This table holds calculated band gaps for 7 crystals that contain aluminium. The calculations used LDA as implemented in FLEUR. Structures: relaxed with r2SCAN before these calculations. Mean atomic mass: from the formula, not computed.

\begin{tabular}{lrrr}
\hline
crystal & structure & mean atomic mass (u) & band gap (eV) \\
\hline
LiAlTe2 & I-42d & 72.3 & 2.304 \\
YAlN2 & P3m1 & 36.0 & 1.760 \\
YAlP2 & P3m1 & 44.5 & 1.225 \\
YAlAs2 & P3m1 & 66.4 & 0.741 \\
Al2BAsP2 & I-4m2 & 33.6 & 0.637 \\
ZrMn4Al8 & I4/mmm & 40.5 & 0.000 \\
NbAlRu2 & Heusler & 80.5 & 0.000 \\
\hline
\end{tabular}

Along YAlN2 1.760 eV, YAlP2 1.225 eV, YAlAs2 0.741 eV, one element moves down its group and the band gap drops each time. Across these crystals, the mean atomic mass does not follow the band gap in any clear way.